Calculations with PBE+D3(BJ) in the unnamed plane-wave code provided the maximum zone-centre phonon frequency without LO shift, formation energy, lattice parameter c and mean nearest-neighbour distance of the 7 crystals of space group Cmmm listed here.

| crystal | max. phonon at Γ, no LO shift (cm⁻¹) | formation energy (eV/atom) | c (Å) | mean nearest-neighbour distance (Å) |
|---|---|---|---|---|
| AuBiBr4 | 172.6 | −0.5881 | 4.1282 | 2.810 |
| LiBiBr2Cl2 | 263.1 | −1.2868 | 4.0250 | 2.685 |
| AuBiCl4 | 269.0 | −0.6738 | 4.0088 | 2.680 |
| InAuF4 | 445.1 | −1.6168 | 3.3465 | 2.155 |
| ScAuF4 | 491.4 | −2.5620 | 3.1926 | 2.089 |
| GaAuF4 | 510.0 | −1.7136 | 2.9691 | 1.997 |
| AlAuF4 | 614.9 | −2.3011 | 2.8367 | 1.920 |

Of the crystals listed, AuBiBr4 has the largest lattice parameter c (4.1282 Å) and AlAuF4 the smallest (2.8367 Å). Without exception, the order of the crystals by maximum zone-centre phonon frequency without LO shift is the reverse of their order by lattice parameter c. The series AlAuF4 2.8367 Å, GaAuF4 2.9691 Å, InAuF4 3.3465 Å differs in one element only, taken down its group, and the lattice parameter c increases throughout. Averaged over the 4 crystals that contain fluorine, the lattice parameter c is 3.0862 Å, compared with 4.0540 Å for the rest.